Calculations with r2SCAN in the unnamed plane-wave code were carried out for 13 point defects in crystals that contain germanium, and the resulting change in volume per atom, density of states near the Fermi level and distance to the site's neighbours are tabulated below.

| crystal | crystal structure | defect | change in volume (%) | DOS within 0.4 eV of the Fermi level (states/eV per atom) | mean distance to neighbours (Å) |
|---|---|---|---|---|---|
| Ti4Co7Ge6 | Im-3m | 16.7% Sb | 3.394 | 0.86 | 2.5011 |
| TaGe2 | P6_222 | Bi-doped, cell of 27 atoms | 2.786 | 0.30 | 2.9039 |
| Si5Ge3SnC3 | Cm | Sb-doped, cell of 24 atoms | 2.366 | 0.13 | 2.4929 |
| Mo5Ge3 | I4/mcm | 8.33% In | 1.638 | 0.58 | 2.7375 |
| LaIrGe3 | I4mm | In-doped, cell of 25 atoms | 1.538 | 0.31 | 2.5909 |
| YNbBe2SiGe | P3m1 | 11.1% Sb | 1.248 | 0.24 | 2.3201 |
| Zr5Ge3 | P6_3/mcm | Sb-doped, cell of 32 atoms | 1.183 | 0.52 | 3.0224 |
| Ti10Si3Ge3 | P-62m | Al-doped, cell of 32 atoms | 0.799 | 0.65 | 2.7651 |
| Si9GeC4 | Cm | Ga-doped, cell of 28 atoms | −0.043 | 0.10 | 1.9841 |
| Cu2GeSe3 | Imm2 | Al-doped, cell of 30 atoms | −0.499 | 0.24 | 2.4167 |
| Si3Ge5Pb2 | I-4m2 | 20% P | −1.125 | 0.23 | 2.5234 |
| YGe3 | Cmcm | Hf-doped, cell of 32 atoms | −1.950 | 0.29 | 2.9524 |
| SiGe6Sn | R3m | C-doped, cell of 32 atoms | −3.328 | 0.07 | 2.1272 |

Crystals with a larger distance to the site's neighbours are generally found to have a higher density of states near the Fermi level as well, although the trend is not followed in every case. Exceptions do occur. For Hf-doped YGe3, a distance to the site's neighbours of 2.9524 Å is found together with a density of states near the Fermi level of 0.29 states/eV per atom, and for Ti4Co7Ge6 with 16.7% Sb, a distance to the site's neighbours of 2.5011 Å together with a density of states near the Fermi level of 0.86 states/eV per atom. Thus Hf-doped YGe3 has the larger distance to the site's neighbours, but its density of states near the Fermi level is lower. The distance to the site's neighbours ranges from 1.9841 Å for Ga-doped Si9GeC4 to 3.0224 Å for Sb-doped Zr5Ge3.